The following values are calculated, not measured: effective electron mass and effective hole mass for 11 crystals of two elements, obtained with PW91 in FLEUR. The geometries used here come from an earlier relaxation with PBE. Unlike the other columns, the mean atomic mass is taken from the formula rather than from any calculation.

| crystal | structure | mean atomic mass (u) | electron mass (mₑ) | hole mass (mₑ) |
|---|---|---|---|---|
| MgH2 | rutile | 8.8 | 0.48 | 1.001 |
| MgF2 | rutile | 20.8 | 0.53 | 3.141 |
| CaF2 | fluorite | 26.0 | 0.55 | 2.038 |
| GaN | rock salt | 41.9 | 0.22 | 0.632 |
| SrO | rock salt | 51.8 | 0.53 | 0.900 |
| Li3Bi | P6_3/mmc | 57.4 | 0.28 | 0.234 |
| SnC | wurtzite | 65.4 | 0.08 | 0.208 |
| MgTe | wurtzite | 76.0 | 0.17 | 0.458 |
| BaO | rock salt | 76.7 | 0.52 | 1.035 |
| ZnTe | wurtzite | 96.5 | 0.08 | 0.207 |
| CdTe | wurtzite | 120.0 | 0.05 | 0.158 |

The effective electron mass and the effective hole mass broadly rise together. Crystals with a larger effective electron mass mostly also have a larger effective hole mass. This does not hold for SrO and BaO. Although the effective electron mass of SrO is larger (0.53 mₑ compared with 0.52 mₑ), its effective hole mass is smaller (0.900 mₑ compared with 1.035 mₑ).